Computed values of formation energy, density and lattice parameter b across crystals of space group P1 that contain sulfur

The table below lists the formation energy, density and lattice parameter b of 17 crystals of space group P1 that contain sulfur, calculated with PET-OMat-S in UPET. The column for mean atomic mass is computed from the formula of each crystal and is independent of the method used.

<table>
<tr><th>crystal</th><th>mean atomic mass (u)</th><th>formation energy (eV/atom)</th><th>density (g/cm³)</th><th>b (Å)</th></tr>
<tr><td>TlAgTeS</td><td>117.98</td><td>-0.13</td><td>6.307</td><td>7.680</td></tr>
<tr><td>ZnAg2HgAs2S6</td><td>68.66</td><td>-0.22</td><td>5.007</td><td>6.613</td></tr>
<tr><td>Zn4Hg5Te6S3</td><td>118.12</td><td>-0.29</td><td>6.506</td><td>7.624</td></tr>
<tr><td>MgAg2HgAs2S6</td><td>65.24</td><td>-0.32</td><td>4.679</td><td>6.679</td></tr>
<tr><td>ZnCu2SnTeSe2S</td><td>78.60</td><td>-0.36</td><td>5.393</td><td>5.802</td></tr>
<tr><td>Fe4Sb3AsS4</td><td>65.99</td><td>-0.37</td><td>6.801</td><td>5.975</td></tr>
<tr><td>Pt8SeS7</td><td>116.50</td><td>-0.38</td><td>10.836</td><td>6.537</td></tr>
<tr><td>Cu4SiGeS6</td><td>45.60</td><td>-0.39</td><td>4.138</td><td>6.426</td></tr>
<tr><td>ZnCu2SnSe3S</td><td>72.52</td><td>-0.41</td><td>5.249</td><td>5.693</td></tr>
<tr><td>InCuSeS</td><td>72.35</td><td>-0.44</td><td>5.110</td><td>7.003</td></tr>
<tr><td>SnPb5Se2S4</td><td>120.07</td><td>-0.53</td><td>7.189</td><td>8.564</td></tr>
<tr><td>Zn2CdHgS4</td><td>71.50</td><td>-0.58</td><td>5.119</td><td>8.061</td></tr>
<tr><td>AlGaIn2SeS5</td><td>56.56</td><td>-0.60</td><td>4.462</td><td>6.448</td></tr>
<tr><td>ZnGa2CdCu2S6</td><td>53.06</td><td>-0.61</td><td>4.329</td><td>6.682</td></tr>
<tr><td>MgZnCd2Te3S</td><td>91.17</td><td>-0.63</td><td>4.856</td><td>6.310</td></tr>
<tr><td>MgZnCd2Te2S2</td><td>79.23</td><td>-0.70</td><td>4.622</td><td>6.134</td></tr>
<tr><td>Mg2Zn2SeS3</td><td>44.32</td><td>-1.07</td><td>3.270</td><td>7.974</td></tr>
</table>

The largest lattice parameter b in the table belongs to SnPb5Se2S4 (8.564 Å), the smallest to ZnCu2SnSe3S (5.693 Å). No clear relation between the lattice parameter b and the mean atomic mass can be seen in this table. With a lattice parameter b of 6.613 Å, ZnAg2HgAs2S6 is close to Pt8SeS7 (6.537 Å). Their mean atomic masses, however, are clearly different: 68.66 u for ZnAg2HgAs2S6 and 116.50 u for Pt8SeS7.

The calculations give no indication of whether each of these crystals can be produced. Some of them have so far been described only in theory.